### Calculated work function and maximum atomic spin moment of films with (11-20) faces

GPAW 26.7.0 was used with PBEsol to calculate the work function and maximum atomic spin moment of the 10 films with (11-20) faces tabulated below.

```
crystal	crystal structure	film	work function (eV)	max. spin moment of an atom (μB)
FeNi(11-20)	WC type	3.7 Å	4.402	2.905
FeCo2(11-20)	P-3m1	6.2 Å	4.432	2.865
MnCoGe(11-20)	P6_3/mmc	6.0 Å	4.775	2.769
NaCrSe2(11-20)	R-3m	3.7 Å	4.011	2.766
CoRh(11-20)	WC type	7.9 Å	4.515	1.994
CoCu(11-20)	–	7 Å, Co at the surface	4.535	1.794
V2SeS(11-20)	–	7 Å, S at the surface	4.465	1.746
Fe2TeSe(11-20)	P-6m2	5.8 Å	4.677	1.621
NiPt(11-20)	R-3m	9.4 Å	4.948	0.923
Cr3Mo2B10(11-20)	–	7 Å, Mo at the surface	5.209	0.427
```

Crystals with a larger work function generally have a smaller maximum atomic spin moment, although the pattern is not without exceptions. One counter-example is MnCoGe(11-20), whose work function of 4.775 eV is larger than the 4.465 eV of V2SeS(11-20). Even so, its maximum atomic spin moment is larger, at 2.769 μB compared with 1.746 μB. Splitting the table, the 3 crystals that contain selenium average 4.384 eV in work function, and the remainder 4.688 eV.